This table holds calculated values of the ionisation energy, minimum direct gap and electron affinity for 6 films with (001) faces. All calculations used MS2 and were run in GPAW 26.7.0. Before these calculations, the structures had been relaxed with PBEsol.

| crystal | crystal structure | film | ionisation energy (eV) | minimum direct gap (eV) | electron affinity (eV) |
|---|---|---|---|---|---|
| Ti3S2O4(001) | – | 7 Å, S at the surface | 7.1 | 1.4 | 5.734 |
| Ti3Se2O4(001) | – | 7 Å, Se at the surface | 6.4 | 0.9 | 5.482 |
| Al2Ga2GeO8(001) | C2/m | 22.9 Å | 6.9 | 1.8 | 5.120 |
| TiGeO4(001) | I4_1/a | 10.2 Å | 7.4 | 3.2 | 4.471 |
| TiO2(001) | – | 7 Å, O at the surface | 6.3 | 2.3 | 4.351 |
| Ge(001) | diamond | 7.1 Å, H-capped | 5.2 | 1.9 | 3.291 |

As a rule, the minimum direct gap tends to be smaller where the electron affinity is larger. Compare TiGeO4(001) and Ge(001): TiGeO4(001) has a larger electron affinity, 4.471 eV against 3.291 eV, and still its minimum direct gap of 3.2 eV is larger than the 1.9 eV of Ge(001).